### Comparing volume per atom and formation energy across crystals of three elements

The table below gives the volume per atom and formation energy for 8 crystals of three elements. All numbers come from PBE calculations run in GPAW 26.7.0.

| crystal | volume per atom (Å³) | formation energy (eV/atom) |
|---|---|---|
| TaNbC2 (C2/m) | 11.217 | −0.650 |
| HfCrC (Pnma) | 13.365 | −0.301 |
| Ba3Nb2O8 (R-3m) | 17.920 | −2.922 |
| OsSnTe (Pmn2_1) | 22.299 | 0.034 |
| Mg10AlBi (C2) | 22.934 | −0.009 |
| LaLuSn6 (P4/mmm) | 26.754 | −0.442 |
| Sn4Sb3As (Pm-3m) | 28.340 | 0.019 |
| Ba3SiO (Pm-3m) | 31.657 | −1.146 |

The formation energy ranges from −2.922 eV/atom for Ba3Nb2O8 to 0.034 eV/atom for OsSnTe. I could not find a clear trend between the volume per atom and the formation energy in this table. The calculated volumes come from PBE. They are usually slightly larger than measured. The densities are therefore slightly low.